For 9 nickel-doped crystals, the substitution energy, distance to the site's neighbours and change in volume per atom given here were computed at the PBE level using VASP 6.6.1.

```
crystal    crystal structure                      defect  substitution energy (eV)  mean distance to neighbours (Å)  change in volume (%)
CoP3                    Im-3  Ni-doped, cell of 32 atoms                     0.995                             2.27                   0.5
MnB2                  P6/mmm  Ni-doped, cell of 24 atoms                     1.674                             2.27                   0.0
CoSi2               fluorite  Ni-doped, cell of 24 atoms                     0.068                             2.35                   0.3
BaFeCoAs2              I-4m2  Ni-doped, cell of 25 atoms                    -0.038                             2.38                   0.3
Al2CoRh               P4/mmm  Ni-doped, cell of 32 atoms                     0.935                             2.51                  -0.6
CoSi                   P2_13  Ni-doped, cell of 32 atoms                     0.180                             2.55                   0.2
W3MoSi8                 Pmmm  Ni-doped, cell of 24 atoms                     1.360                             2.60                  -0.1
CaPd2            cubic Laves  Ni-doped, cell of 24 atoms                     0.685                             2.64                  -1.2
Al6CuAg                 Pmmm  Ni-doped, cell of 32 atoms                    -0.603                             2.72                  -0.5
```

A larger distance to the site's neighbours usually goes with a smaller change in volume per atom in this table. Ni-doped BaFeCoAs2 and Ni-doped MnB2 run counter to this tendency. Ni-doped BaFeCoAs2 has the larger distance to the site's neighbours of the two, 2.38 Å against 2.27 Å, but a larger change in volume per atom, 0.3 % against 0.0 %. Averaged over the 5 crystals that contain cobalt, the change in volume per atom is 0.1 %. The remaining crystals average -0.5 %. Of all entries, Ni-doped CoP3 shows the largest change in volume per atom (0.5 %). At the other end stands Ni-doped CaPd2, with -1.2 %. All defects considered here are neutral. Their energies are given for atoms exchanged with the pure elements.